Using VASP 6.6.1 and PBEsol, the distance to the site's neighbours, density of states near the Fermi level and change in volume per atom were calculated for 11 point defects in crystals that contain tin, as listed in the table below.

| crystal | crystal structure | defect | mean distance to neighbours (Å) | DOS within 0.4 eV of the Fermi level (states/eV per atom) | change in volume (%) |
|---|---|---|---|---|---|
| Nb3Sn | Pm-3n | 25% Zn | 2.8445 | 1.2 | -2.0 |
| Ni4CuAuSn2 | R-3m | 25% Fe | 2.7588 | 0.7 | 1.0 |
| ScSn3 | P6_3/mmc | 16.7% Lu | 3.2640 | 0.6 | 0.7 |
| Zr2SnC | P6_3/mmc | 25% Ga | 3.1420 | 0.3 | -1.5 |
| Sn4As3 | R-3m | 16.7% P | 2.7798 | 0.3 | -1.3 |
| CuAg4AuSn4 | Pm | 12.5% Pb | 2.9916 | 0.3 | 1.0 |
| Li4InAgSn2 | R-3m | Hg-doped, cell of 32 atoms | 2.8413 | 0.3 | 1.1 |
| SiGeSn2 | R3m | 6.25% Sb | 2.6709 | 0.2 | 0.7 |
| Si2GeSn | P3m1 | 25% Mg | 2.5775 | 0.2 | -1.3 |
| SiSn2Pb | Pmm2 | 12.5% In | 2.6945 | 0.2 | -0.9 |
| Si3Sn | C2/m | 25% Ga | 2.4777 | 0.1 | -3.2 |

The distance to the site's neighbours ranges from 2.4777 Å for Si3Sn with 25% Ga up to 3.2640 Å for ScSn3 with 16.7% Lu. A larger distance to the site's neighbours tends to come with a higher density of states near the Fermi level in this table. It does not hold for Zr2SnC with 25% Ga and Ni4CuAuSn2 with 25% Fe. Here the crystal with the larger distance to the site's neighbours, Zr2SnC with 25% Ga (3.1420 Å against 2.7588 Å), is also the one whose density of states near the Fermi level is lower (0.3 states/eV per atom against 0.7 states/eV per atom). For the 4 crystals that contain silicon, the mean distance to the site's neighbours is 2.6052 Å, while the other crystals average 2.9460 Å. Although the distance to the site's neighbours is almost the same for Nb3Sn with 25% Zn and Hg-doped Li4InAgSn2, at 2.8445 Å and 2.8413 Å, the density of states near the Fermi level differs clearly: 1.2 states/eV per atom against 0.3 states/eV per atom.